The values of electron affinity, minimum direct gap and ionisation energy in the table come from PBE+D3 calculations in PySCF on 15 single layers. We take the crystal structures as relaxed with PBE+D3(BJ) and do not relax them again.

| crystal | electron affinity (eV) | minimum direct gap (eV) | ionisation energy (eV) |
|---|---|---|---|
| Sb2Te3 | 3.31 | 0.917 | 4.04 |
| Sb4Te3Se3 | 4.25 | 0.924 | 4.80 |
| SnSe2 | 5.36 | 1.140 | 6.12 |
| BiSbTeSe2 | 4.63 | 1.211 | 5.54 |
| Bi2Te3 | 4.31 | 1.258 | 5.35 |
| Bi2Se3 | 5.09 | 1.309 | 6.02 |
| GaInTe2 | 3.89 | 1.558 | 5.38 |
| InSe | 4.36 | 1.682 | 5.98 |
| InTe | 3.79 | 1.720 | 5.47 |
| SnS2 | 5.25 | 1.868 | 6.81 |
| InS | 4.70 | 1.910 | 6.53 |
| GaSe | 3.75 | 2.131 | 5.80 |
| GaS | 3.69 | 2.609 | 6.20 |
| CdI2 | 3.79 | 2.752 | 6.31 |
| BiBr3 | 4.29 | 3.214 | 7.32 |

Of all entries, BiBr3 has the largest minimum direct gap, at 3.214 eV, and Sb2Te3 has the smallest, at 0.917 eV. A higher ionisation energy tends to go with a larger minimum direct gap in this set. An exception is SnSe2, whose ionisation energy of 6.12 eV is higher than that of InTe (5.47 eV), while its minimum direct gap, 1.140 eV, is smaller than that of InTe, 1.720 eV. The 3 crystals that contain antimony have a mean minimum direct gap of 1.017 eV, the others one of 1.929 eV. Compare SnSe2 and GaS: the ionisation energy is almost equal (6.12 eV, 6.20 eV), whereas the minimum direct gap differs clearly (1.140 eV, 2.609 eV).